### Table of outward shift of the neighbours and maximum shift of a host atom for arsenic vacancies

Below are outward shift of the neighbours and maximum shift of a host atom of 8 arsenic vacancies, all computed with GFN1-xTB using tblite.

```
crystal     crystal structure                                       defect  mean outward shift of neighbours (Å)  max. shift of a host atom (Å)
B3AsN2                   P3m1                 As vacancy, cell of 53 atoms                                  -0.4                          0.508
AlGa4As5                  I-4  As vacancy (next to 4 Ga), cell of 29 atoms                                  -0.5                          0.535
Ga3BAs4                  P3m1   As vacancy (site 3 of 4), cell of 31 atoms                                   0.3                          0.590
InAs              zinc blende                 As vacancy, cell of 31 atoms                                  -0.6                          0.616
AlGa5As6                   Pm   As vacancy (site 4 of 6), cell of 23 atoms                                  -0.2                          0.726
Al2Ga5As6P                R3m   As vacancy (site 1 of 6), cell of 41 atoms                                  -0.3                          0.730
AlGa2As3                   Pm   As vacancy (site 5 of 6), cell of 23 atoms                                  -0.3                          0.735
Al3BAs4                   R3m   As vacancy (site 4 of 4), cell of 31 atoms                                  -0.6                          0.979
```

The maximum shift of a host atom spans from 0.508 Å for the As vacancy in B3AsN2 to 0.979 Å for the As vacancy in Al3BAs4. Across these crystals, the outward shift of the neighbours says little about the maximum shift of a host atom. For the 5 entries that contain aluminium, the mean maximum shift of a host atom comes to 0.741 Å, compared with 0.571 Å for the rest.